Calculated distance to the site's neighbours and change in volume per atom of point defects in crystals that contain magnesium

We calculated the distance to the site's neighbours and change in volume per atom of 11 point defects in crystals that contain magnesium with MACE-MPA-0, using MACE 0.3.16, and the results are given below.

| crystal | crystal structure | defect | mean distance to neighbours (Å) | change in volume (%) |
|---|---|---|---|---|
| MgZn5S6 | P3m1 | 6.67% Ga | 2.3376 | -0.2 |
| Mg | hcp | 6.25% Si | 3.1058 | -2.8 |
| Mg2ZnCdO4 | Amm2 | In-doped, cell of 32 atoms | 2.1160 | 2.5 |
| MgTiB2O6 | R-3 | Sb-doped, cell of 40 atoms | 2.0408 | 0.8 |
| Mg2GeO4 | P-3m1 | N-doped, cell of 28 atoms | 1.7423 | 1.2 |
| MgSiO3 | R-3 | Al-doped, cell of 40 atoms | 1.9826 | -1.0 |
| MgCd3O4 | Amm2 | La-doped, cell of 32 atoms | 2.2985 | 3.9 |
| Mg3BN3 | P4/mmm | Si-doped, cell of 56 atoms | 2.4436 | 3.0 |
| Mg2C | antifluorite | Pb-doped, cell of 48 atoms | 2.4989 | 1.3 |
| MgPtO2 | R-3m | Li-doped, cell of 28 atoms | 1.8451 | 0.2 |
| Mg2TiGeO6 | R3 | Sb-doped, cell of 40 atoms | 2.2759 | 2.9 |

In this set, the distance to the site's neighbours did not follow the change in volume per atom in any recognisable pattern. The mean distance to the site's neighbours was 2.0430 Å for the 7 crystals that contain oxygen, against 2.5965 Å for the rest. For distance to the site's neighbours, the extremes were Mg with 6.25% Si at 3.1058 Å and N-doped Mg2GeO4 at 1.7423 Å.